## Calculated lattice parameter a and density of crystals of space group Pmmm that contain selenium

Here we look at 7 crystals of space group Pmmm that contain selenium. Their lattice parameter a and density, as listed below, are results of calculations with LDA, performed in VASP 6.6.1.

| crystal | a (Å) | density (g/cm³) |
|---|---|---|
| Na3InSe2 | 4.04 | 3.20 |
| Cu2SeBr2 | 3.68 | 4.85 |
| K2PtSeS | 3.65 | 5.34 |
| Sc2ZrAs2Se2 | 5.29 | 5.43 |
| Zn3SeC | 3.43 | 6.27 |
| InAg3Se2 | 3.69 | 6.84 |
| InAu3Se2 | 3.70 | 10.12 |

The lattice parameter a ranges from 3.43 Å for Zn3SeC to 5.29 Å for Sc2ZrAs2Se2. In this table, lattice parameter a and density show no clear relation to each other. Compare K2PtSeS with InAu3Se2. With a lattice parameter a of 3.65 Å and 3.70 Å respectively, they are very close in this respect, whereas the density is 5.34 g/cm³ for K2PtSeS and 10.12 g/cm³ for InAu3Se2.